The following table gives 12 crystals that contain germanium together with their elastic constant C12, maximum zone-centre phonon frequency without LO shift and density, as obtained from SevenNet-0 calculations run in SevenNet 0.13.0.

<table>
<tr><th>crystal</th><th>structure</th><th>C12 (GPa)</th><th>max. phonon at Γ, no LO shift (cm⁻¹)</th><th>density (g/cm³)</th></tr>
<tr><td>GePbB2O6</td><td>R-3</td><td>86</td><td>1183.7</td><td>5.781</td></tr>
<tr><td>Hf3Ge3N8</td><td>P-6</td><td>136</td><td>806.4</td><td>6.890</td></tr>
<tr><td>Si5GeSn2</td><td>P-42m</td><td>48</td><td>390.1</td><td>3.928</td></tr>
<tr><td>Ti3Pt3Si2Ge</td><td>P-6</td><td>163</td><td>366.5</td><td>10.206</td></tr>
<tr><td>ZnAg2GeS4</td><td>I-42m</td><td>45</td><td>326.4</td><td>4.520</td></tr>
<tr><td>ZnGeAsP</td><td>R3m</td><td>50</td><td>301.8</td><td>4.591</td></tr>
<tr><td>CoWGe</td><td>P-62m</td><td>211</td><td>267.8</td><td>12.892</td></tr>
<tr><td>CoPdGe</td><td>P4/nmm</td><td>145</td><td>266.6</td><td>9.615</td></tr>
<tr><td>ZrHfGe2</td><td>P4/mmm</td><td>123</td><td>236.1</td><td>8.423</td></tr>
<tr><td>Ba3Cd3SiGe2</td><td>R32</td><td>36</td><td>229.0</td><td>5.414</td></tr>
<tr><td>Ge9Pb</td><td>R3m</td><td>32</td><td>207.0</td><td>5.544</td></tr>
<tr><td>Ge5SnPb4</td><td>I-4m2</td><td>35</td><td>180.6</td><td>6.578</td></tr>
</table>

The density follows the elastic constant C12 fairly well here. In most pairs of crystals, the one with the higher elastic constant C12 also has the higher density. Not every pair follows this pattern. Compare Si5GeSn2 and Ge9Pb: Si5GeSn2 has the higher elastic constant C12, 48 GPa to 32 GPa, and still its density, 3.928 g/cm³, is lower than the 5.544 g/cm³ of Ge9Pb. The elastic constant C12 ranges from 32 GPa for Ge9Pb up to 211 GPa for CoWGe.